Point defects in crystals that contain oxygen: change in volume per atom and distance to the site's neighbours

Please find below the change in volume per atom and distance to the site's neighbours of 7 point defects in crystals that contain oxygen, which I calculated with CHGNet 0.3.0 in the chgnet package.

| crystal | crystal structure | defect | change in volume (%) | mean distance to neighbours (Å) |
|---|---|---|---|---|
| Zn2CdO3 | P6_3mc | P-doped, cell of 36 atoms | 2.81 | 2.4443 |
| ZrO2 | Pca2_1 | 12.5% F | 2.35 | 2.2904 |
| Si2N2O | Cmc2_1 | P-doped, cell of 30 atoms | 2.06 | 2.1247 |
| RuO2 | rutile | 12.5% N | 1.29 | 1.9123 |
| PbTiO3 | I4/m | 25% V | -0.20 | 1.9017 |
| BaCu3O4 | Cmmm | Al-doped, cell of 32 atoms | 0.46 | 1.8148 |
| TiSiO4 | C2 | 4.17% N, +0.5% biaxial strain in the (110) plane | 0.41 | 1.7378 |

There is a general tendency for the change in volume per atom to be larger where the distance to the site's neighbours is larger. This does not hold for PbTiO3 with 25% V and Al-doped BaCu3O4. The distance to the site's neighbours of PbTiO3 with 25% V is larger, at 1.9017 Å against 1.8148 Å, but its change in volume per atom is smaller, at -0.20 % against 0.46 %. The distance to the site's neighbours ranges from 1.7378 Å for TiSiO4 with 4.17% N to 2.4443 Å for P-doped Zn2CdO3.